Band gap and density of crystals of space group Amm2 that contain phosphorus

This table holds calculated band gap and density for 12 crystals of space group Amm2 that contain phosphorus. The method is LDA, the program GPAW 26.7.0.

```
crystal,band gap (eV),density (g/cm³)
In4Bi3P,0.000,8.825
Al4Sb3P,0.380,4.011
In4As3P,0.000,5.593
Al2Ga2Sb3P,0.221,4.734
Ga4AsP3,1.264,4.500
Al4SbAs2P,0.652,3.673
B4BiP3,0.000,5.433
AlGa3AsP3,1.176,4.068
TaWMoP3,0.000,10.655
Al4As3P,1.164,3.465
W3Mo3B2P2,0.000,12.372
Al3GaAsP3,1.143,3.205
```

Crystals with a higher density mostly have a smaller band gap. Compare Ga4AsP3 with Al4SbAs2P: density 4.500 g/cm³ against 3.673 g/cm³, band gap 1.264 eV against 0.652 eV. The density of Ga4AsP3 is higher, and still its band gap is larger. AlGa3AsP3 is a further exception: its density is higher than that of Al3GaAsP3 (4.068 g/cm³ against 3.205 g/cm³), yet its band gap is larger (1.176 eV against 1.143 eV). Of all entries, W3Mo3B2P2 has the highest density (12.372 g/cm³) and Al3GaAsP3 the lowest (3.205 g/cm³). The density hardly differs between Al4Sb3P (4.011 g/cm³) and AlGa3AsP3 (4.068 g/cm³), while the band gap does (0.380 eV against 1.176 eV). The mean density is 3.859 g/cm³ among the 6 crystals that contain aluminium and 7.896 g/cm³ among the rest.